We calculate the work function, density of states near the Fermi level and mean nearest-neighbour distance of 10 films that contain strontium with PBE, using SIESTA 5.4.2, and collect the results in the table below.

```
crystal            crystal structure                     film  work function (eV)  DOS within 0.2 eV of the Fermi level (states/eV per atom)  mean nearest-neighbour distance (Å)
SrLa(11-20)                  WC type                    3.9 Å               1.286                                                        2.2                                 3.77
Sr2AuC(001)                     Cmcm                   12.5 Å               2.212                                                        1.1                                 2.75
Ba4Sr(100)                      I4/m                   16.2 Å               0.715                                                        0.9                                 4.10
BaSrCuO3(010)                   Imm2                    4.0 Å               2.796                                                        0.8                                 2.12
SrLaI4(001)                        –    9 Å, I at the surface               2.105                                                        0.7                                 3.29
BaSr2Si3(100)                      –   8 Å, Sr at the surface               2.489                                                        0.7                                 2.89
SrCu2O3(100)                    Cmmm                    4.0 Å               4.402                                                        0.6                                 1.98
Sr3La3S2I10(001)                   –    9 Å, S at the surface               3.038                                                        0.3                                 3.13
Sr3La3Se2I10(001)                  –   9 Å, Se at the surface               3.193                                                        0.3                                 3.18
Ba6Sr4Pd5O15(100)                  –  10 Å, Sr at the surface               2.410                                                        0.3                                 2.21
```

You can see a tendency for the work function to be smaller where the mean nearest-neighbour distance is larger. Sr3La3Se2I10(001) and Ba6Sr4Pd5O15(100) go against the tendency. The mean nearest-neighbour distance of Sr3La3Se2I10(001) is larger (3.18 Å, compared with 2.21 Å), and still its work function is larger: 3.193 eV compared with 2.410 eV. Another exception appears for Sr3La3S2I10(001) and Sr2AuC(001). The mean nearest-neighbour distance of Sr3La3S2I10(001) is larger than that of Sr2AuC(001), at 3.13 Å versus 2.75 Å, but Sr3La3S2I10(001) has a larger work function: 3.038 eV compared with 2.212 eV.